Table of density and mean nearest-neighbour distance for crystals that contain cadmium

This table gives calculated density and mean nearest-neighbour distance for 16 crystals that contain cadmium. The method is MACE-MPA-0+D3(BJ), and the program is MACE 0.3.16. No calculation enters the mean atomic mass, which is fixed by the formula of each crystal.

| crystal | structure | density (g/cm³) | mean atomic mass (u) | mean nearest-neighbour distance (Å) |
|---|---|---|---|---|
| MgCdSeS | P3m1 | 4.01 | 61.9 | 2.500 |
| Cs2CdSeSO6 | R3m | 4.76 | 53.2 | 1.987 |
| Sc2Zn2CdO6 | R3m | 4.97 | 39.0 | 2.032 |
| MgCd3Te2Se2 | Pm | 5.11 | 96.8 | 2.671 |
| ZnCd4HgS6 | Pm | 5.16 | 75.7 | 2.472 |
| Zn3BeCd4Se8 | Pm | 5.38 | 80.4 | 2.450 |
| ZnCdSe2 | P-4m2 | 5.43 | 83.9 | 2.516 |
| Cd3Te2Se | I-4m2 | 5.65 | 111.9 | 2.754 |
| Be3CdHgSe5 | Imm2 | 5.79 | 73.5 | 2.329 |
| CdS | NiAs type | 5.96 | 72.2 | 2.721 |
| ZnCdO2 | Cm | 6.15 | 52.4 | 2.041 |
| CdSnO2 | P2_1/m | 6.49 | 65.8 | 2.141 |
| CdGe2SnN4 | Cm | 6.55 | 54.1 | 1.942 |
| GaInCdO4 | Imma | 6.65 | 51.6 | 2.071 |
| CdHgTeSe | R3m | 6.72 | 129.9 | 2.721 |
| CdSnO2 | P4mm | 6.80 | 65.8 | 2.210 |

The mean nearest-neighbour distance ranges from 1.942 Å for CdGe2SnN4 to 2.754 Å for Cd3Te2Se. As a rule, though not without exceptions, a higher mean atomic mass goes with a larger mean nearest-neighbour distance in this table. Compare Zn3BeCd4Se8 with CdS: a higher mean atomic mass for Zn3BeCd4Se8 (80.4 u against 72.2 u) comes with a smaller mean nearest-neighbour distance (2.450 Å against 2.721 Å). A calculated result does not mean that the crystal can be made. Some of these crystals are so far only on paper.